Calculations with SevenNet-0 in SevenNet 0.13.0 supply the Poisson's ratio, mean nearest-neighbour distance and shear modulus of 9 crystals that contain tellurium, and these values make up the table below. The column of mean atomic masses is derived from the formulas and not from the calculations.

```
crystal	Poisson's ratio	mean nearest-neighbour distance (Å)	shear modulus (GPa)	mean atomic mass (u)
SnPb3Te4 (P4/mmm)	0.26	3.24	21.44	156.3
Cd2TeSe (P4/mmm)	0.34	2.98	19.49	107.8
In2PTe (R-3m)	0.29	2.90	22.71	97.1
Zr2Sn2Te3SeS4 (Pm)	0.31	2.68	9.79	84.2
Hg3TeS2 (P3m1)	0.40	2.63	8.84	132.2
FeCu2SiTe4 (Fmm2)	0.40	2.59	10.65	90.2
GeSn3TeS7 (R3m)	0.29	2.54	16.36	65.1
Ga2CuAgTeSe3 (P1)	0.37	2.50	14.27	84.4
WTeO6 (R32)	0.08	1.93	80.32	50.9
```

On the whole, crystals with a higher Poisson's ratio have a lower shear modulus. Consider, as a counterexample, Ga2CuAgTeSe3 and Zr2Sn2Te3SeS4. The Poisson's ratio is 0.37 for Ga2CuAgTeSe3 and 0.31 for Zr2Sn2Te3SeS4, whereas the shear modulus is 14.27 GPa and 9.79 GPa, so the shear modulus of Ga2CuAgTeSe3 is higher despite its higher Poisson's ratio.